Calculated band gap and effective electron mass of crystals of space group R-3m

For 7 crystals of space group R-3m we computed the band gap and effective electron mass at the PBE level in GPAW. The results are given in the following table. The crystal structures used here had been relaxed beforehand with PBEsol. The mean atomic mass column is derived from the formula alone and is not part of the computed results.

| crystal | mean atomic mass (u) | band gap (eV) | electron mass (mₑ) |
|---|---|---|---|
| CaPbS2 | 77.85 | 1.73 | 0.269 |
| MgCdSe2 | 73.66 | 0.63 | 0.230 |
| Mg2Pt3O8 | 58.60 | 1.78 | 0.868 |
| Ga3InCd2O8 | 48.34 | 1.37 | 0.180 |
| Zn2Al3InO8 | 32.47 | 2.84 | 0.305 |
| LiAgH2 | 29.21 | 0.30 | 0.038 |
| Mg2Al3GaO8 | 23.38 | 4.60 | 0.355 |

Of all the crystals listed, Mg2Al3GaO8 has the largest band gap at 4.60 eV, while LiAgH2 has the smallest at 0.30 eV. There is a tendency for a larger effective electron mass to come with a larger band gap, with some exceptions. The trend does not hold for MgCdSe2 and Ga3InCd2O8. The effective electron mass is 0.230 mₑ for MgCdSe2 and 0.180 mₑ for Ga3InCd2O8, while the band gap is 0.63 eV for MgCdSe2, which is smaller than the 1.37 eV of Ga3InCd2O8.